In Quantum ESPRESSO, with PBEsol, the maximum shift of a host atom and maximum gap near the Fermi level were calculated for 8 oxygen vacancies, and the table reports the results.

| crystal | crystal structure | defect | max. shift of a host atom (Å) | max. gap near the Fermi level (eV) |
|---|---|---|---|---|
| CsP2H5O8 | P-1 | O vacancy (site 7 of 8), cell of 31 atoms | 1.14 | 5.5 |
| Ba2ZrHfO6 | P4/mmm | O vacancy (next to 2 Hf), cell of 29 atoms | 0.06 | 2.7 |
| Ta2O5 | C2/c | O vacancy (site 3 of 3), cell of 27 atoms | 0.13 | 2.1 |
| GeO2 | Pbcn | O vacancy, cell of 23 atoms | 0.38 | 1.7 |
| MgZn2O3 | P3m1 | O vacancy (site 5 of 6), cell of 35 atoms | 0.32 | 1.6 |
| GaInCdO4 | R3m | O vacancy (next to 1 Cd and 3 In), cell of 27 atoms | 0.41 | 0.9 |
| Sr2PbO4 | Pbam | O vacancy (next to 1 Pb), cell of 27 atoms | 0.17 | 0.8 |
| NaTlO2 | R-3m | O vacancy, cell of 27 atoms | 0.13 | 0.5 |

At 5.5 eV, the maximum gap near the Fermi level of the O vacancy in CsP2H5O8 is the largest in the set. That of the O vacancy in NaTlO2, 0.5 eV, is the smallest. No clear link between the maximum shift of a host atom and the maximum gap near the Fermi level appears among these crystals.